For 6 crystals of space group P-3m1, we calculated minimum direct gap, lattice parameter a, effective hole mass and density with PBE+D3 in CP2K 2026.2. The results are in the table.

| crystal | minimum direct gap (eV) | a (Å) | hole mass (mₑ) | density (g/cm³) |
|---|---|---|---|---|
| GaInS2 | 0.9 | 3.7502 | 0.32 | 4.233 |
| Li2AuCl3 | 1.8 | 3.6541 | 1.26 | 4.796 |
| In2SeS | 0.4 | 3.9910 | 0.16 | 4.959 |
| CaMg2Sb2 | 1.2 | 4.6707 | 0.19 | 3.870 |
| CaMg2N2 | 1.9 | 3.5600 | 0.43 | 2.901 |
| SrMg2N2 | 1.6 | 3.6444 | 0.44 | 3.715 |

The effective hole mass is largest for Li2AuCl3, with 1.26 mₑ, and smallest for In2SeS, with 0.16 mₑ. A larger minimum direct gap tends to go with a larger effective hole mass. CaMg2Sb2 is an exception. Its minimum direct gap is larger than that of GaInS2 (1.2 eV against 0.9 eV), but its effective hole mass is smaller (0.19 mₑ against 0.32 mₑ).